## Crystals that contain rubidium: mean nearest-neighbour distance, band gap, density and formation energy

The table below lists the mean nearest-neighbour distance, band gap, density and formation energy of 7 crystals that contain rubidium, calculated with MS2 in VASP. It should be kept in mind that such calculations do not show whether every one of these crystals can be made. Some are known only as hypothetical structures.

\begin{tabular}{lrrrr}
\hline
crystal & mean nearest-neighbour distance (Å) & band gap (eV) & density (g/cm³) & formation energy (eV/atom) \\
\hline
Rb2Y2S3O (Pm) & 2.6788 & 2.6 & 3.79 & -2.1869 \\
Rb2CdI4 (I4/mmm) & 3.1588 & 1.9 & 4.08 & -1.2397 \\
CsRbNa2Be2F8 (P3) & 1.8449 & 6.8 & 3.01 & -3.0259 \\
Rb2CdI2Cl2 (I4/mmm) & 2.9792 & 2.8 & 3.92 & -1.5046 \\
Rb2CdCl4 (I4/mmm) & 2.7922 & 3.7 & 3.17 & -1.7002 \\
RbNdMgHg (F-43m) & 3.5459 & 0.0 & 5.50 & 0.1730 \\
RbNaBeF4 (P6\_3) & 1.8295 & 6.7 & 2.81 & -3.0227 \\
\hline
\end{tabular}

The largest mean nearest-neighbour distance in the table belongs to RbNdMgHg (3.5459 Å), and the smallest to RbNaBeF4 (1.8295 Å). As a rule, though not without exceptions, a higher density goes together with a larger mean nearest-neighbour distance in this table. One departure from the trend: Rb2Y2S3O has a higher density than Rb2CdCl4 (3.79 g/cm³ versus 3.17 g/cm³), while its mean nearest-neighbour distance is smaller (2.6788 Å versus 2.7922 Å).